## Worked example: density, mean nearest-neighbour distance and minimum direct gap of crystals that contain mercury

For this exercise we take 6 crystals that contain mercury and tabulate their density, mean nearest-neighbour distance and minimum direct gap, values that were calculated with r2SCAN+D3(BJ)-ATM using the unnamed code. The mean atomic mass is simply obtained from the formula of each crystal, not from the calculations.

```
crystal,density (g/cm³),mean nearest-neighbour distance (Å),minimum direct gap (eV),mean atomic mass (u)
HgO (P3_221),10.94,2.0348,1.81,108.29
HgSe (P3_221),8.68,2.5147,1.21,139.78
ZnHg2TeS2 (Imm2),6.94,2.4552,0.21,109.71
HgZnTe2 (P-4m2),6.89,2.6942,0.52,130.29
MgHg2SeS2 (P3m1),6.12,2.5295,0.32,94.76
SrHgPI (Pmm2),5.47,2.8207,1.13,111.52
```

Of all the crystals in the table, SrHgPI has the largest mean nearest-neighbour distance, 2.8207 Å, and HgO the smallest, 2.0348 Å. The mean nearest-neighbour distance and the density tend to move in opposite directions: where the mean nearest-neighbour distance is larger, the density is usually lower. One exception is HgSe compared with ZnHg2TeS2. Its mean nearest-neighbour distance of 2.5147 Å exceeds the 2.4552 Å of ZnHg2TeS2, while its density of 8.68 g/cm³ is higher than the 6.94 g/cm³ of ZnHg2TeS2. Compare HgSe and MgHg2SeS2. Their mean nearest-neighbour distance is almost equal (2.5147 Å and 2.5295 Å), while the density is 8.68 g/cm³ for the first and 6.12 g/cm³ for the second.